**Table of band gap and surface energy for films with (11-20) faces**

We look at 20 films with (11-20) faces in this table. The band gap and surface energy were calculated with PBEsol, using VASP 6.6.1.

\begin{tabular}{lrrrr}
\hline
crystal & crystal structure & film & band gap (eV) & surface energy (J/m²) \\
\hline
MgZnS2(11-20) & R3m & 3.9 Å & 3.16 & 0.469 \\
ZnTe(11-20) & wurtzite & 4.3 Å & 2.75 & 0.265 \\
ZnSe(11-20) & wurtzite & 8.0 Å & 2.17 & 0.358 \\
Mg2AsI(11-20) & R3m & 4.4 Å & 1.90 & 0.316 \\
MgSnPbSe3(11-20) & P3m1 & 4.1 Å & 1.87 & 0.242 \\
MgS2(11-20) & R-3m & 3.9 Å & 1.72 & 0.529 \\
YAlN2(11-20) & P3m1 & 3.4 Å & 1.71 & 0.991 \\
Al2SbAs(11-20) & P3m1 & 4.2 Å & 1.65 & 0.540 \\
In3Sb2As(11-20) & P3m1 & 4.5 Å & 1.17 & 0.380 \\
NaBiTe2(11-20) & R3m & 5.2 Å & 1.03 & 0.198 \\
InAgS2(11-20) & P3m1 & 8.2 Å & 0.90 & 0.216 \\
TiSiC2(11-20) & P6\_3mc & 6.4 Å & 0.83 & 2.166 \\
Bi(11-20) & R-3m & 18.1 Å & 0.00 & 0.526 \\
Hf2NiPtGe2(11-20) & R3m & 6.3 Å & 0.00 & 2.240 \\
ZrSiC2(11-20) & P3m1 & 4.9 Å & 0.00 & 1.791 \\
Si3Ge2C(11-20) & P3m1 & 5.5 Å & 0.00 & 0.827 \\
Ti4AlCoN2(11-20) & P-6m2 & 7.3 Å & 0.00 & 2.302 \\
TaC(11-20) & WC type & 4.5 Å & 0.00 & 2.929 \\
VSiC2(11-20) & P3m1 & 6.2 Å & 0.00 & 2.428 \\
Si2GeC(11-20) & R3m & 8.5 Å & 0.00 & 0.558 \\
\hline
\end{tabular}

TaC(11-20) has the highest surface energy in the table, at 2.929 J/m². NaBiTe2(11-20) has the lowest surface energy, at 0.198 J/m². Crystals with a larger band gap tend to have a lower surface energy. The tendency does not always hold. For MgZnS2(11-20) the band gap is 3.16 eV, for NaBiTe2(11-20) it is 1.03 eV. The surface energy of MgZnS2(11-20) is 0.469 J/m², which is higher than the 0.198 J/m² of NaBiTe2(11-20).